**Calculated volume per atom and density for crystals of space group P4/mmm that contain mercury**

For 10 crystals of space group P4/mmm that contain mercury, we calculated the volume per atom and density with PBE, using VASP. The results are collected in the following table. The column with the mean atomic mass needs no calculation, since the formula alone determines it.

```
crystal	volume per atom (Å³)	density (g/cm³)	mean atomic mass (u)
HoHgF4	13.46	9.1	74
Ti2Hg	19.24	8.5	99
SrHgN	39.62	4.2	101
GaHgS	24.19	6.9	101
KY3Hg	51.56	3.3	101
Rb2Hg	60.93	3.4	124
Hg2O	26.79	8.6	139
HgPd	18.15	14.0	154
CdHg5Te6	28.91	9.0	157
HgTe	28.19	9.7	164
```

The volume per atom is largest for Rb2Hg (60.93 Å³) and smallest for HoHgF4 (13.46 Å³). Crystals with a higher density mostly have a smaller volume per atom. This does not hold for CdHg5Te6 and GaHgS. The density of CdHg5Te6 is higher (9.0 g/cm³ against 6.9 g/cm³), but its volume per atom of 28.91 Å³ is larger than the 24.19 Å³ of GaHgS. CdHg5Te6 is denser than GaHgS even though its atoms take up more room. This comes down to atomic mass alone, with a mean of 157 u for CdHg5Te6 against 101 u for GaHgS. Keep in mind that volumes from PBE tend to be slightly larger than measured ones, which makes the densities slightly too low.